**Density, formation energy and mean nearest-neighbour distance for a set of crystals of space group Pm**

The table below lists the density, formation energy and mean nearest-neighbour distance of 15 crystals of space group Pm. All values were calculated with PBE+D3(BJ) in VASP 6.6.1. These results do not establish that every crystal listed can be made. Some exist only as computed structures.

```
crystal,density (g/cm³),formation energy (eV/atom),mean nearest-neighbour distance (Å)
Ti2I2BrCl3,3.89,-1.4514,2.511
Ga4Se3S,4.80,-0.5933,2.423
V2Mo2SeS7,4.82,-0.9572,2.379
Ga2In6Te3Se5,5.50,-0.3797,2.649
Sb8Te3Se2S7,5.54,-0.2687,2.620
ZrHfTaNbS8,5.59,-1.3780,2.484
GeSnTe2S2,5.60,-0.1697,2.658
ZrHfSe3S,6.29,-1.4215,2.603
SnTeSe,6.48,-0.2252,2.832
InBiSb6Te12,6.78,-0.1520,3.018
TiMoTe2Se2,6.87,-0.5600,2.598
InBiSbAsTe5Se,6.94,-0.1713,2.922
Bi2Sb2Te3Se3,7.14,-0.2445,2.946
ZrHfTe3Se3,7.16,-0.8294,2.726
ReMo3Te4S4,7.56,-0.5031,2.496
```

Crystals with a higher formation energy mostly have a larger mean nearest-neighbour distance as well, though this is a tendency and not a strict rule. Compare Ga4Se3S with ZrHfSe3S. Although Ga4Se3S has the higher formation energy (-0.5933 eV/atom versus -1.4215 eV/atom), its mean nearest-neighbour distance of 2.423 Å is smaller than the 2.603 Å of ZrHfSe3S.

V2Mo2SeS7 and Ti2I2BrCl3 do not follow the tendency either. Although the formation energy of V2Mo2SeS7 is higher (-0.9572 eV/atom versus -1.4514 eV/atom), V2Mo2SeS7 has a mean nearest-neighbour distance that is smaller than that of Ti2I2BrCl3, 2.379 Å versus 2.511 Å. The mean nearest-neighbour distance is largest for InBiSb6Te12 (3.018 Å) and smallest for V2Mo2SeS7 (2.379 Å).